### Crystals of space group Pnma: calculated density, mean nearest-neighbour distance and formation energy

For 11 crystals of space group Pnma, the density, mean nearest-neighbour distance and formation energy listed in the table are results of calculations carried out with GPAW at the PBEsol level. Unlike the other entries, the mean atomic mass is taken from the formula rather than from the calculations.

```json
[
  {"crystal": "FeHSe2", "density (g/cm³)": 6.3, "mean nearest-neighbour distance (Å)": 1.87, "formation energy (eV/atom)": -0.175, "mean atomic mass (u)": 53.7},
  {"crystal": "CrB", "density (g/cm³)": 6.4, "mean nearest-neighbour distance (Å)": 1.95, "formation energy (eV/atom)": -0.543, "mean atomic mass (u)": 31.4},
  {"crystal": "TiB", "density (g/cm³)": 4.7, "mean nearest-neighbour distance (Å)": 2.07, "formation energy (eV/atom)": -0.881, "mean atomic mass (u)": 29.3},
  {"crystal": "NiSi", "density (g/cm³)": 6.1, "mean nearest-neighbour distance (Å)": 2.27, "formation energy (eV/atom)": -0.582, "mean atomic mass (u)": 43.4},
  {"crystal": "CoAs", "density (g/cm³)": 8.6, "mean nearest-neighbour distance (Å)": 2.29, "formation energy (eV/atom)": -0.354, "mean atomic mass (u)": 66.9},
  {"crystal": "Rh2P", "density (g/cm³)": 10.0, "mean nearest-neighbour distance (Å)": 2.29, "formation energy (eV/atom)": -0.649, "mean atomic mass (u)": 78.9},
  {"crystal": "NiGe", "density (g/cm³)": 8.3, "mean nearest-neighbour distance (Å)": 2.32, "formation energy (eV/atom)": -0.379, "mean atomic mass (u)": 65.7},
  {"crystal": "MnSe2", "density (g/cm³)": 6.3, "mean nearest-neighbour distance (Å)": 2.39, "formation energy (eV/atom)": -0.401, "mean atomic mass (u)": 71.0},
  {"crystal": "PtSi", "density (g/cm³)": 12.4, "mean nearest-neighbour distance (Å)": 2.43, "formation energy (eV/atom)": -0.714, "mean atomic mass (u)": 111.6},
  {"crystal": "PdSi", "density (g/cm³)": 7.7, "mean nearest-neighbour distance (Å)": 2.43, "formation energy (eV/atom)": -0.613, "mean atomic mass (u)": 67.3},
  {"crystal": "ZrAs2", "density (g/cm³)": 7.2, "mean nearest-neighbour distance (Å)": 2.71, "formation energy (eV/atom)": -0.927, "mean atomic mass (u)": 80.4}
]
```

On the whole, the mean atomic mass and the mean nearest-neighbour distance rise together: where the mean atomic mass is higher, the mean nearest-neighbour distance is usually larger too. One pair that goes against it is FeHSe2 and TiB. Although FeHSe2 has the higher mean atomic mass, 53.7 u compared with 29.3 u, its mean nearest-neighbour distance of 1.87 Å is smaller than the 2.07 Å of TiB. Another case runs against the tendency. Although the mean atomic mass of Rh2P (78.9 u) is higher than that of PdSi (67.3 u), its mean nearest-neighbour distance, at 2.29 Å, is smaller than the 2.43 Å found for PdSi. At one end of the range of mean nearest-neighbour distances stands ZrAs2 with 2.71 Å, at the other FeHSe2 with 1.87 Å.